The table below lists the shear modulus and elastic constant C44 of 11 crystals that contain silicon, all calculated with vdW-DF-C09 in SIESTA.

```json
[
  {"crystal": "SiO2", "structure": "I4_1/amd", "shear modulus (GPa)": 149.8, "C44 (GPa)": 151},
  {"crystal": "MnAlCoSi", "structure": "F-43m", "shear modulus (GPa)": 120.4, "C44 (GPa)": 135},
  {"crystal": "Sr2SiO4", "structure": "I4/mmm", "shear modulus (GPa)": 87.2, "C44 (GPa)": 74},
  {"crystal": "HfPtSi", "structure": "half-Heusler", "shear modulus (GPa)": 71.4, "C44 (GPa)": 87},
  {"crystal": "Fe3Si", "structure": "Cu3Au type", "shear modulus (GPa)": 65.4, "C44 (GPa)": 116},
  {"crystal": "SiGe", "structure": "zinc blende", "shear modulus (GPa)": 55.9, "C44 (GPa)": 69},
  {"crystal": "Sr3SiO", "structure": "Pm-3m", "shear modulus (GPa)": 43.9, "C44 (GPa)": 42},
  {"crystal": "SiSn", "structure": "zinc blende", "shear modulus (GPa)": 34.9, "C44 (GPa)": 44},
  {"crystal": "CaSiF6", "structure": "Fm-3m", "shear modulus (GPa)": 27.6, "C44 (GPa)": 9},
  {"crystal": "Cd2Si", "structure": "antifluorite", "shear modulus (GPa)": 18.1, "C44 (GPa)": 19},
  {"crystal": "NaSr2SiI", "structure": "P4mm", "shear modulus (GPa)": 7.9, "C44 (GPa)": 3}
]
```

Among these crystals, the highest shear modulus belongs to SiO2 (149.8 GPa) and the lowest shear modulus to NaSr2SiI (7.9 GPa). A tendency can be seen for the elastic constant C44 to be higher in crystals whose shear modulus is higher. For Sr2SiO4 and Fe3Si the tendency does not hold. With 87.2 GPa, the shear modulus of Sr2SiO4 is higher than the 65.4 GPa of Fe3Si, yet its elastic constant C44, 74 GPa, is lower than 116 GPa. Averaged over the 3 crystals that contain oxygen, the shear modulus is 93.6 GPa. For the remaining crystals the mean is 50.2 GPa.